For 12 crystals of space group I4/mmm, the table reports the net spin moments per atom, computed at the r2SCAN level in VASP. Before the present calculations, each structure was relaxed with PBE. The column of mean atomic mass is computed from composition, not from the calculations.

```
crystal    mean atomic mass (u)  net moment per atom (μB)
K2MgCrF6                  26.85                     0.400
Ca3Ru2O7                  36.20                     0.338
Sr2MnO4                   42.02                     0.430
Sr3Ru2O7                  48.08                     0.345
Ba3Ru2O7                  60.51                     0.362
EuFe2As2                  82.70                     2.254
EuNi2As2                  83.84                     1.372
Mn2NiPt                   90.91                     2.289
Fe2Ni3Pt2                 96.85                     1.274
Co2Ir                    103.36                     1.512
BaMnSb2                  108.95                     0.000
BaVBi2                   151.56                     0.000
```

For Ca3Ru2O7 0.338 μB, Sr3Ru2O7 0.345 μB, Ba3Ru2O7 0.362 μB, where one element descends its group, every step brings an increase in the net spin moment per atom. The values of the net spin moment per atom and of the mean atomic mass appear unrelated across these crystals. The 3 crystals that contain nickel have a mean net spin moment per atom of 1.645 μB, compared with 0.627 μB for the others.